This table reports the minimum direct gaps of 10 crystals that contain tellurium, calculated with WC using FLEUR MaX-R8.1. For every crystal, the structure entering these calculations had first been relaxed with PBEsol. Mean atomic masses were obtained from the formulas and are not outputs of the calculations.

```
crystal     structure  minimum direct gap (eV)  mean atomic mass (u)
ZnTe           P6_422                      0.4                  96.5
Ge2TeS             Cm                      0.4                  76.2
HgTe           P3_221                      0.5                 164.1
Cd6TeSe3S2       P31m                      0.7                  91.9
BaTe3         P-42_1m                      0.7                 130.0
AlAgTe2         I-42d                      1.1                  97.5
WTeO6          P4/mmm                      1.2                  50.9
Mg4TeSeS2        Cmmm                      1.2                  46.0
MgCdTe2         I-42d                      1.5                  98.0
ZnBeTe2         P-4m2                      2.0                  82.4
```

Close agreement in mean atomic mass between ZnTe (96.5 u) and AlAgTe2 (97.5 u) is not matched by their minimum direct gap, which is 0.4 eV and 1.1 eV. Within this set, the minimum direct gap does not follow the mean atomic mass in any obvious way.